**Calculated net spin moment per atom and density of states near the Fermi level of films with (110) faces that contain nickel**

This section collects net spin moment per atom and density of states near the Fermi level for 16 films with (110) faces that contain nickel. All values are my own LDA results from SIESTA. I took the structures from an earlier relaxation at the PBEsol level.

| crystal | crystal structure | film | net moment per atom (μB) | DOS within 0.2 eV of the Fermi level (states/eV per atom) |
|---|---|---|---|---|
| CoNiSi2(110) | Pmm2 | 8.6 Å | 0.00 | 0.5 |
| MnNiSb(110) | half-Heusler | 4.1 Å | 1.34 | 0.6 |
| MnAlNi2(110) | Heusler | 6.1 Å | 0.99 | 0.6 |
| Al13Co6Ni3Pt2Ir6(110) | – | 8 Å, Pt at the surface | 0.11 | 0.7 |
| FeNi(110) | P4/mmm | 10.5 Å | 1.66 | 0.9 |
| Fe2NiPt(110) | Pmmm | 8.5 Å | 1.65 | 0.9 |
| FeNiB(110) | Fmmm | 3.6 Å | 0.75 | 1.0 |
| FeNi2Pt(110) | Pmmm | 6.3 Å | 1.18 | 1.1 |
| FeNi2(110) | Pmmm | 8.1 Å | 1.32 | 1.1 |
| Fe3Ni(110) | Fm-3m | 7.9 Å | 2.15 | 1.1 |
| NiCu3Ru(110) | I4mm | 3.6 Å | 0.16 | 1.3 |
| Fe2Ni(110) | Cmme | 4.6 Å | 1.91 | 1.3 |
| MnFeNi2(110) | Pmmm | 8.0 Å | 1.66 | 1.4 |
| Co2NiMo2(110) | I4/mmm | 3.7 Å | 0.66 | 1.4 |
| Ni3Pd(110) | Pmmm | 8.3 Å | 0.58 | 1.8 |
| Ni(110) | fcc | 11.0 Å | 0.63 | 1.9 |

Of all entries, Fe3Ni(110) shows the largest net spin moment per atom (2.15 μB) and CoNiSi2(110) the smallest (0.00 μB). For these crystals, net spin moment per atom and density of states near the Fermi level appear unrelated. Taking only the 8 crystals that contain iron, the mean net spin moment per atom is 1.53 μB, compared with 0.56 μB for all other entries.